What follows is a table of 10 films that contain silicon with their electron affinity, band gap and ionisation energy, each value calculated with LDA in CP2K. The crystal structures themselves had been relaxed beforehand with r2SCAN.

| crystal | crystal structure | film | electron affinity (eV) | band gap (eV) | ionisation energy (eV) |
|---|---|---|---|---|---|
| CdAg2SiS4(100) | I-42m | 8.3 Å | 5.622 | 0.25 | 5.874 |
| CdSiSbN(11-20) | P3m1 | 7.8 Å | 4.001 | 1.05 | 5.051 |
| Si3GeSn2(100) | Imm2 | 8.2 Å, H-capped | 3.720 | 0.68 | 4.397 |
| Si3Sn(100) | P2/m | 5.7 Å, H-capped | 3.608 | 1.34 | 4.949 |
| SiSn(100) | Imm2 | 4.2 Å, H-capped | 3.144 | 1.84 | 4.988 |
| SiGe(110) | Imm2 | 3.4 Å, H-capped | 2.930 | 1.85 | 4.778 |
| SiGe2(100) | Imma | 5.9 Å, H-capped | 2.881 | 1.56 | 4.438 |
| GeSiC2(100) | P-4m2 | 4.7 Å, H-capped | 2.042 | 2.76 | 4.804 |
| SiC(10-10) | P6_3mc | 5.3 Å, H-capped | 1.874 | 3.20 | 5.078 |
| Cs2SiF6(110) | Fm-3m | 12.5 Å | 1.543 | 6.45 | 7.995 |

As far as this table goes, the ionisation energy shows no clear dependence on the band gap. Among the crystals that contain germanium, of which there are 4, the mean ionisation energy comes to 4.604 eV. The other crystals have a mean of 5.656 eV. Cs2SiF6(110) comes out with the highest ionisation energy in the table (7.995 eV), and Si3GeSn2(100) with the lowest ionisation energy (4.397 eV).